## Shear modulus, density and elastic constant C33 for a set of crystals of four elements

I run MACE-MPA-0 calculations in MACE 0.3.16 for 14 crystals of four elements, and the table shows the resulting shear modulus, density and elastic constant C33.

| crystal | shear modulus (GPa) | density (g/cm³) | C33 (GPa) |
|---|---|---|---|
| AlPb2SbO6 (P4/mmm) | 88.0 | 8.6 | 210.1 |
| HfTa2SiC2 (P-3m1) | 73.5 | 12.1 | 250.9 |
| YAl2BiO6 (P-3m1) | 65.6 | 5.9 | 275.1 |
| Co2Ni2RuSi10 (R3m) | 44.2 | 5.0 | 262.5 |
| Li16Ta2P8O (R-3) | 30.6 | 2.9 | 88.5 |
| ZrTiWN3 (P3m1) | 82.5 | 9.4 | 347.4 |
| Al4CoPtRh2 (P4/mmm) | 73.2 | 8.8 | 229.9 |
| ScHf4AlN2 (P-6m2) | 78.6 | 10.2 | 232.3 |
| MgCd3Se2S2 (P3m1) | 15.1 | 4.4 | 77.7 |
| GeSnTeS (R3m) | 14.6 | 5.3 | 38.9 |
| TiTaAl3Co3 (R-3m) | 62.8 | 7.5 | 258.4 |
| GaInAsN (R3m) | 28.9 | 5.8 | 125.7 |
| TiTa2Co8W (P3m1) | 73.4 | 11.8 | 312.7 |
| Co3Ni4Pd8Pt (R3m) | 69.8 | 11.0 | 312.3 |

I see a tendency for the shear modulus to be higher in crystals whose density is higher. TiTa2Co8W and AlPb2SbO6 go against this: TiTa2Co8W has the higher density (11.8 g/cm³ against 8.6 g/cm³), yet its shear modulus is lower, 73.4 GPa against 88.0 GPa.